Computed effective hole mass, band gap and mean nearest-neighbour distance across crystals of space group Cm

This entry collects 7 crystals of space group Cm. For each one, the effective hole mass, band gap and mean nearest-neighbour distance were calculated with r2SCAN, and the runs were done in VASP 6.6.1.

| crystal | hole mass (mₑ) | band gap (eV) | mean nearest-neighbour distance (Å) |
|---|---|---|---|
| Ge3Sb2Te3S3 | 0.16 | 0.44 | 2.557 |
| Ag2HgSiTe3S | 0.23 | 0.63 | 2.460 |
| ZnCd5S6 | 0.36 | 1.64 | 2.457 |
| Si11Ge | 0.25 | 0.60 | 2.353 |
| Y3Sc2InN6 | 0.41 | 0.89 | 2.312 |
| AlGaIn2S5O | 1.22 | 1.04 | 2.272 |
| Sc2AlInN4 | 0.57 | 1.70 | 2.162 |

There is a general tendency for a larger band gap to go with a larger effective hole mass. Do not expect it to hold for every pair. The trend does not hold for Ag2HgSiTe3S compared with Si11Ge. Although Ag2HgSiTe3S has the larger band gap, 0.63 eV against 0.60 eV, its effective hole mass of 0.23 mₑ is smaller than the 0.25 mₑ of Si11Ge. The band gap spans a range from 0.44 eV for Ge3Sb2Te3S3 up to 1.70 eV for Sc2AlInN4, which mark the smallest and largest values in the set.